Calculated Fermi velocity, net spin moment per atom and volume per atom for crystals that contain iron

All 14 crystals that contain iron in the table were run with PBEsol in VASP 6.6.1, and the columns give Fermi velocity, net spin moment per atom and volume per atom.

```
crystal	structure	mean Fermi velocity (×10⁵ m/s)	net moment per atom (μB)	volume per atom (Å³)
FeCo	P4/nmm	3.7	2.0	10.8
Fe3Co	R-3m	3.8	2.2	11.0
FeNi2Pt	Cmmm	2.7	1.1	12.0
Fe2CoPd	I4/mmm	3.3	1.8	12.0
FeCo2Pt	C2/m	2.6	1.6	12.2
Fe3Pd	Immm	3.3	2.1	12.3
Fe3Pt	P4/mmm	2.6	2.1	12.4
Fe2CuPd	P3m1	3.0	1.4	12.4
FeCoPdRh	Pmmm	3.1	1.4	12.7
Fe2Pd	P-3m1	2.7	1.9	12.7
FeMo	Cmme	4.4	1.0	13.3
ZnCrFeHg	P4mm	2.0	1.4	14.7
FeMoBiP	P3m1	2.2	0.3	16.2
Fe2AsBr	P-6m2	2.1	0.9	16.4
```

There is a tendency for net spin moment per atom and volume per atom to move in opposite directions: where the net spin moment per atom is larger, the volume per atom is usually smaller. Against the tendency, Fe2Pd and FeNi2Pt stand the other way round in volume per atom: Fe2Pd has the larger net spin moment per atom (1.9 μB vs. 1.1 μB), but a volume per atom of 12.7 Å³, which is larger than 12.0 Å³. Another case that goes against the trend is Fe3Pt versus Fe2CoPd. Fe3Pt has the larger net spin moment per atom (2.1 μB against 1.8 μB), yet its volume per atom of 12.4 Å³ is larger than the 12.0 Å³ of Fe2CoPd.